For this screening we calculated the mean nearest-neighbour distance and density of 8 crystals that contain phosphorus using PBEsol as implemented in VASP, and the results are collected in the table. The column with the mean atomic mass needs no calculation, since it follows from the chemical formula.

| crystal | structure | mean nearest-neighbour distance (Å) | density (g/cm³) | mean atomic mass (u) |
|---|---|---|---|---|
| In2B2Sb3P | P3m1 | 2.3138 | 5.768 | 80.9 |
| Al2InSb2P | P3m1 | 2.5909 | 4.406 | 73.9 |
| Ga3InAs2P2 | Pm | 2.4123 | 4.922 | 67.0 |
| Al4GaSb3P2 | Imm2 | 2.5093 | 3.958 | 60.5 |
| Al4Sb2AsP | P3m1 | 2.5026 | 3.749 | 57.2 |
| Al2Ga5As4P3 | R3m | 2.3954 | 4.361 | 56.8 |
| Al3Ga2As4P | Imm2 | 2.4317 | 4.102 | 55.1 |
| Al3GaAsP3 | Amm2 | 2.3749 | 3.151 | 39.8 |

Among these crystals, In2B2Sb3P has the highest density, at 5.768 g/cm³, while Al3GaAsP3 has the lowest density, at 3.151 g/cm³. Crystals with a higher density mostly have a higher mean atomic mass as well, though the trend is not strict. An exception to this trend shows up with Al2Ga5As4P3 and Al4GaSb3P2. Although Al2Ga5As4P3 has the higher density of the two (4.361 g/cm³ against 3.958 g/cm³), its mean atomic mass is lower, at 56.8 u against 60.5 u. Why is Al4GaSb3P2 less dense than Al2Ga5As4P3 when its atoms are heavier? Each atom takes up more room (25.374 Å³ against 21.629 Å³), and that outweighs the extra mass. Splitting the table helps here: crystals that contain indium (3 of them) average 5.032 g/cm³ in density, the remaining ones 3.864 g/cm³. Take Al2InSb2P and Al2Ga5As4P3. Their density is almost the same, 4.406 g/cm³ and 4.361 g/cm³, but the mean atomic mass comes out clearly different, 73.9 u and 56.8 u.